A table of volume per atom, band gap and density for crystals of space group P2_1/c

This table shows the volume per atom, band gap and density of 14 crystals of space group P2_1/c. None of the values is measured: all were calculated in SIESTA with PBE.

| crystal | volume per atom (Å³) | band gap (eV) | density (g/cm³) |
|---|---|---|---|
| CuF2 | 11.84 | 0.0 | 4.75 |
| K2GeBr6 | 31.51 | 0.8 | 3.69 |
| ZrO2 | 12.09 | 3.5 | 5.64 |
| NbWO4 | 10.74 | 0.0 | 8.78 |
| HfVO4 | 11.36 | 0.0 | 7.15 |
| RuAs4 | 19.85 | 0.0 | 6.70 |
| HfWO4 | 12.15 | 0.0 | 9.71 |
| CrF2 | 13.61 | 0.7 | 3.66 |
| TiIrO4 | 10.84 | 0.0 | 7.76 |
| YNbO4 | 13.38 | 2.0 | 5.08 |
| CsBSe3 | 31.06 | 1.5 | 4.07 |
| LiScBr2N2 | 23.92 | 0.0 | 2.77 |
| KAgO2 | 15.73 | 0.4 | 4.72 |
| TaNO | 10.89 | 1.9 | 10.72 |

The volume per atom of K2GeBr6, 31.51 Å³, is the largest in the table, while that of NbWO4, 10.74 Å³, is the smallest. If we compare the volume per atom with the density, we see a general tendency for a larger volume per atom to come with a lower density.

RuAs4 and CuF2 are one example that goes against this tendency. RuAs4 has the larger volume per atom (19.85 Å³ against 11.84 Å³), but its density is higher: 6.70 g/cm³ against 4.75 g/cm³. The mean atomic mass of RuAs4 is 80.2 u, while that of CuF2 is 33.8 u. Because density is mean atomic mass over volume per atom, this larger mass is what makes RuAs4 the denser of the two, despite its larger volume per atom. On average, the volume per atom is 12.15 Å³ for the 8 crystals that contain oxygen and 21.96 Å³ for the rest. Although ZrO2 and HfWO4 differ little in volume per atom (12.09 Å³ against 12.15 Å³), their densities are clearly apart: 5.64 g/cm³ against 9.71 g/cm³.

Measured band gaps are usually larger than those calculated with PBE.